Computed minimum direct gaps for crystals that contain zinc

For 11 crystals that contain zinc, the minimum direct gaps given here were obtained from WC calculations carried out with Quantum ESPRESSO 7.5. The calculations start from structures that had already been relaxed with PBE. The mean atomic mass listed in the table is not a result of the calculations but follows directly from the chemical formula.

```
crystal            mean atomic mass (u)  minimum direct gap (eV)
Mg2ZnO3 (Immm)                       27                    3.213
Sc2ZnO4 (R3m)                        31                    2.824
Y2ZnO4 (R3m)                         44                    2.197
Na2ZnS2 (P2_1/c)                     35                    2.163
MgZnO2 (Cm)                          30                    1.745
MgZn3O4 (Amm2)                       36                    1.186
Zn5TeSe4 (I-4m2)                     77                    0.748
Zn3Te2Se (P6_3mc)                    88                    0.437
ZnCd2Te2Se (P3m1)                   104                    0.263
ZnHgS2 (P3m1)                        83                    0.231
MgZn2Cd2O5 (R3m)                     46                    0.182
```

The minimum direct gap is largest for Mg2ZnO3, at 3.213 eV, and smallest for MgZn2Cd2O5, at 0.182 eV. In general, a larger minimum direct gap goes along with a lower mean atomic mass in this set.

This is not without exceptions. Zn3Te2Se, whose minimum direct gap of 0.437 eV is larger than that of MgZn2Cd2O5 (0.182 eV), has a mean atomic mass of 88 u, which is higher than the 46 u of MgZn2Cd2O5. A further exception concerns Y2ZnO4 and MgZnO2: Y2ZnO4 has the larger minimum direct gap of the two, 2.197 eV against 1.745 eV, yet its mean atomic mass is higher than that of MgZnO2, with 44 u compared with 30 u. Taken separately, the 3 crystals that contain selenium average 0.483 eV in minimum direct gap, and the rest average 1.718 eV.